**Table of band gaps for crystals that contain gallium**

For 12 crystals that contain gallium, we calculated the band gaps with r2SCAN in GPAW, and the results are listed in the table. Keep in mind that the structures were not relaxed with the same method: the relaxation was done with PBEsol. The mean atomic mass follows from the formula of each crystal and was not calculated.

| crystal | structure | band gap (eV) | mean atomic mass (u) |
|---|---|---|---|
| Ga2B3P5 | Imm2 | 0.618 | 32.7 |
| Al2GaBiO6 | Pm | 2.693 | 42.9 |
| Ga6AsN5 | P31m | 1.520 | 46.9 |
| Al3GaPb2O8 | P1 | 4.271 | 49.5 |
| Ga4InP5 | I-4 | 1.934 | 54.9 |
| AgGaS2 | I-42d | 1.507 | 60.4 |
| GaInP2 | P3m1 | 1.095 | 61.6 |
| Ga4InAs2P3 | Cm | 1.369 | 63.6 |
| GaSbAsP | Pmm2 | 0.000 | 74.3 |
| AlGa2Sb3 | P3m1 | 0.715 | 88.6 |
| GaInSbAs | P3m1 | 0.000 | 95.3 |
| GaSb | Immm | 0.000 | 95.7 |

As a rule, the crystals with a larger band gap have a lower mean atomic mass, though the rule is not strict. The tendency does not hold everywhere. Take Ga4InP5 and Ga2B3P5: Ga4InP5 has the larger band gap, 1.934 eV against 0.618 eV, but its mean atomic mass of 54.9 u is higher than the 32.7 u of Ga2B3P5. Among the crystals that contain antimony, of which there are 4, the band gap averages 0.179 eV. The rest of the table averages 1.876 eV.